# Surface energy and mean nearest-neighbour distance in films with (11-20) faces that contain copper

Here we collect the surface energy and mean nearest-neighbour distance of 13 films with (11-20) faces that contain copper. The values come from calculations with MACE-MPA-0, run in MACE.

\begin{tabular}{lrrrr}
\hline
crystal & crystal structure & film & surface energy (J/m²) & mean nearest-neighbour distance (Å) \\
\hline
CaCuSb(11-20) & P6\_3/mmc & 4.4 Å & 0.802 & 2.66 \\
CuPtSn2(11-20) & P-3m1 & 4.1 Å & 0.766 & 2.65 \\
AlCuTe2(11-20) & P3m1 & 8.5 Å & 0.196 & 2.59 \\
TiAl3Cu(11-20) & P3m1 & 4.2 Å & 1.169 & 2.58 \\
CuIr(11-20) & WC type & 8.0 Å & 2.116 & 2.56 \\
AlCu(11-20) & R-3m & 5.5 Å & 1.071 & 2.52 \\
CoCu2(11-20) & CdI2 type & 6.2 Å & 1.808 & 2.42 \\
CoCu3(11-20) & R-3m & 3.7 Å & 1.765 & 2.42 \\
AlNiCu(11-20) & P3m1 & 4.0 Å & 1.472 & 2.41 \\
CoCuSi4(11-20) & R-3m & 3.9 Å & 1.052 & 2.35 \\
CrCuS2(11-20) & R3m & 3.5 Å & 0.401 & 2.25 \\
AlInCu2O4(11-20) & P-3m1 & 6.2 Å & 0.637 & 1.87 \\
AlGaCu2O4(11-20) & P-3m1 & 7.4 Å & 1.062 & 1.86 \\
\hline
\end{tabular}

In this table, the mean nearest-neighbour distance of CaCuSb(11-20) is the largest, at 2.66 Å. That of AlGaCu2O4(11-20) is the smallest, at 1.86 Å. We find no clear link between the mean nearest-neighbour distance and the surface energy here.